Worked example: volume per atom and density of crystals that contain germanium

Below you will find 6 crystals that contain germanium, together with their volume per atom and density. These numbers were calculated using the chgnet package and CHGNet 0.3.0. The mean atomic mass is fixed by the formula alone, so it does not depend on the calculations.

```
crystal,mean atomic mass (u),volume per atom (Å³),density (g/cm³)
Cs4Ge3S3 (Fmm2),85,36.627,3.8
InCuGeS4 (I-4),54,22.953,3.9
Ti3Co3Si2Ge (P-6),50,13.348,6.2
Si3GeC2 (Cc),30,13.209,3.8
SrLi2HfGe2 (P-62m),71,20.637,5.7
CsGeBr3 (cubic perovskite),89,35.123,4.2
```

As a rule, crystals with a larger volume per atom also have a higher mean atomic mass, though there are exceptions. Compared with CsGeBr3, Cs4Ge3S3 has the larger volume per atom (36.627 Å³ against 35.123 Å³), yet its mean atomic mass of 85 u is lower than the 89 u of CsGeBr3. The largest volume per atom in this table is that of Cs4Ge3S3, 36.627 Å³, while the smallest is that of Si3GeC2, 13.209 Å³.